Worked example: volume per atom and density of crystals of space group Cmmm that contain oxygen

For this exercise we calculated the volume per atom and density of 15 crystals of space group Cmmm that contain oxygen with SevenNet-0+D3(BJ), using SevenNet, and collected the results in the table. The column with the mean atomic mass comes straight from the formula, not from the calculations.

| crystal | volume per atom (Å³) | mean atomic mass (u) | density (g/cm³) |
|---|---|---|---|
| SiGeO4 | 8.7 | 27 | 5.2 |
| TiSiO4 | 9.2 | 23 | 4.2 |
| HfGeO4 | 11.0 | 53 | 7.9 |
| ZrGeO4 | 11.3 | 38 | 5.6 |
| HfTiO4 | 11.5 | 48 | 7.0 |
| GePbO4 | 11.9 | 57 | 8.0 |
| TiPbO4 | 12.3 | 53 | 7.2 |
| HfSnO4 | 12.5 | 60 | 8.0 |
| ZrHfO4 | 12.8 | 56 | 7.2 |
| ZrTi2Pb3O9 | 13.1 | 64 | 8.0 |
| Zr3PbO8 | 13.4 | 51 | 6.3 |
| KTaO3 | 13.6 | 54 | 6.6 |
| Ta2O5 | 14.0 | 63 | 7.5 |
| LiLa4AuO8 | 14.0 | 63 | 7.5 |
| La2ScTaO7 | 14.2 | 56 | 6.5 |

Crystals with a larger volume per atom mostly have a higher mean atomic mass as well, although this is a tendency rather than a strict rule. Compare Zr3PbO8 with GePbO4. Although Zr3PbO8 has the larger volume per atom of the two (13.4 Å³ against 11.9 Å³), its mean atomic mass of 51 u is lower than the 57 u of GePbO4.